### Calculated effective electron mass, electron affinity and band gap for a set of single layers

For 12 single layers, the effective electron mass, electron affinity and band gap were computed with r2SCAN in VASP. The table shows them. The crystal structures had been relaxed with PBE before these calculations.

| crystal | electron mass (mₑ) | electron affinity (eV) | band gap (eV) |
|---|---|---|---|
| ZrTiSnS6 | 0.53 | 5.95 | 0.82 |
| ZrHfTiS6 | 0.58 | 5.50 | 1.06 |
| La2MnTe2Se2 | 0.62 | 4.80 | 1.55 |
| MnBi2Te2Se2 | 0.13 | 4.47 | 1.07 |
| MnSb2Te2Se2 | 0.12 | 4.44 | 0.77 |
| Sb2Se3 | 0.15 | 4.41 | 0.97 |
| Sb2S3 | 0.22 | 4.25 | 1.40 |
| ScCl3 | 4.52 | 4.18 | 4.41 |
| Sb2Te3 | 0.11 | 4.17 | 0.90 |
| PbSe | 0.14 | 3.06 | 1.62 |
| GePbO2 | 0.72 | 2.08 | 2.72 |
| BaGeO2 | 1.16 | 0.58 | 2.52 |

ScCl3 has the largest effective electron mass in the table (4.52 mₑ). The smallest effective electron mass belongs to Sb2Te3 (0.11 mₑ). There is a tendency for the effective electron mass to be larger in crystals whose band gap is larger. An exception is MnBi2Te2Se2: its band gap is larger than that of ZrTiSnS6 (1.07 eV against 0.82 eV), yet its effective electron mass is smaller (0.13 mₑ against 0.53 mₑ). The same kind of exception occurs for PbSe and ZrHfTiS6. Although PbSe has the larger band gap of the two (1.62 eV against 1.06 eV), its effective electron mass is smaller: 0.14 mₑ against 0.58 mₑ.